## Calculated formation energy and density of states near the Fermi level for crystals of space group I4/mmm

The table lists formation energy and density of states near the Fermi level for 20 crystals of space group I4/mmm, calculated with PBEsol in GPAW 26.7.0. Mean atomic mass comes from the formula alone, not from the calculations.

| crystal | formation energy (eV/atom) | mean atomic mass (u) | DOS within 0.2 eV of the Fermi level (states/eV per atom) |
|---|---|---|---|
| SrNi2As2 | -0.69 | 71 | 0.54 |
| Zn3Te2Se | -0.22 | 88 | 0.41 |
| Ta2Nb2CN3 | -1.04 | 75 | 0.45 |
| BaGe2P2 | -0.35 | 69 | 0.37 |
| Hf2Au | -0.46 | 185 | 0.36 |
| BaIr2B2 | -0.47 | 109 | 0.25 |
| V2S5 | -0.35 | 37 | 0.65 |
| Ti3CN2 | -1.60 | 31 | 0.34 |
| HfCuGe | -0.57 | 105 | 0.27 |
| RhIr3 | -0.01 | 170 | 0.99 |
| Hf2TaC3 | -0.91 | 96 | 0.22 |
| InCd2PO2 | -0.51 | 67 | 0.11 |
| PtGe2 | -0.02 | 113 | 0.57 |
| SrSnBi2 | -0.43 | 156 | 0.59 |
| W4N3 | -0.10 | 111 | 0.68 |
| CaFe2P2 | -0.94 | 43 | 0.43 |
| TlNi2S2 | -0.37 | 77 | 0.88 |
| Nb2Se5 | -0.25 | 83 | 0.53 |
| Ni8W | -0.08 | 73 | 1.22 |
| BaMg4 | 0.02 | 47 | 0.84 |

In most cases a higher density of states near the Fermi level comes with a higher formation energy. The comparison between Ta2Nb2CN3 and BaIr2B2 breaks the pattern. The density of states near the Fermi level is 0.45 states/eV per atom for Ta2Nb2CN3 and 0.25 states/eV per atom for BaIr2B2, but the formation energy of Ta2Nb2CN3, -1.04 eV/atom, is lower than the -0.47 eV/atom found for BaIr2B2. SrNi2As2 against BaGe2P2 breaks the tendency too. The density of states near the Fermi level of SrNi2As2 is higher (0.54 states/eV per atom vs. 0.37 states/eV per atom), but its formation energy, -0.69 eV/atom, is lower than the -0.35 eV/atom of BaGe2P2. Of all entries, BaMg4 has the highest formation energy at 0.02 eV/atom, while Ti3CN2 has the lowest at -1.60 eV/atom. Crystals that contain carbon, 3 in all, show a mean formation energy of -1.18 eV/atom. For the others the mean is -0.34 eV/atom.